The table below lists the mean nearest-neighbour distance and surface energy of 9 films that contain nickel, calculated with PBEsol in the unnamed plane-wave code.

\begin{tabular}{lrrrr}
\hline
crystal & crystal structure & film & mean nearest-neighbour distance (Å) & surface energy (J/m²) \\
\hline
Ni2AsP(010) & C2/m & 8.7 Å & 2.223 & 1.2 \\
Co2NiMo2(110) & I4/mmm & 7.4 Å & 2.408 & 3.0 \\
MnNiF6(11-20) & R-3 & 4.9 Å & 1.793 & 0.9 \\
LiNiSO(11-20) & P3m1 & 6.0 Å & 1.926 & 0.5 \\
NiW(110) & P4/mmm & 5.6 Å & 2.547 & 3.2 \\
NiCu2Ag(010) & P2\_1/m & 4.0 Å & 2.436 & 1.7 \\
Al4NiIr2Ru(10-10) & R-3m & 3.6 Å & 2.433 & 2.6 \\
InNiAg(100) & I4mm & 9.4 Å & 2.551 & 1.2 \\
Ni2SbAs(11-20) & P-6m2 & 5.6 Å & 2.393 & 1.2 \\
\hline
\end{tabular}

The mean nearest-neighbour distance ranges from 1.793 Å for MnNiF6(11-20) up to 2.551 Å for InNiAg(100). As a rule, the surface energy and the mean nearest-neighbour distance go up together here, though not in every case. Co2NiMo2(110) and InNiAg(100) go against this: Co2NiMo2(110) has a surface energy of 3.0 J/m² and InNiAg(100) one of 1.2 J/m², but the mean nearest-neighbour distance is 2.408 Å for Co2NiMo2(110) and 2.551 Å for InNiAg(100), so that of Co2NiMo2(110) is smaller.